Record of mean nearest-neighbour distance and density for crystals of two elements

This entry records the mean nearest-neighbour distance and density of 9 crystals of two elements. The values came from SCAN calculations run in GPAW. Mean atomic masses were taken from the formulas, not from the calculations.

```
crystal              mean atomic mass (u)  mean nearest-neighbour distance (Å)  density (g/cm³)
KLi3 (Fm-3m)                         15.0                               3.5033              0.8
K2Te (antifluorite)                  68.6                               3.5277              2.5
SrCd (CsCl type)                    100.0                               3.4764              5.1
ZnSe (P6_222)                        72.2                               2.4849              5.9
LaSn3 (Cu3Au type)                  123.8                               3.3826              7.5
TaP (WC type)                       106.0                               2.5219             11.3
TaAs (I4_1md)                       127.9                               2.5916             12.5
HfN (rock salt)                      96.2                               2.2536             14.0
CuPt (P4/mmm)                       129.3                               2.6277             16.3
```

The mean nearest-neighbour distance was largest for K2Te (3.5277 Å) and smallest for HfN (2.2536 Å). Crystals with a larger mean nearest-neighbour distance mostly had a lower density. Against this tendency, the density of CuPt (16.3 g/cm³) was higher than that of ZnSe (5.9 g/cm³), even though CuPt had the larger mean nearest-neighbour distance (2.6277 Å against 2.4849 Å).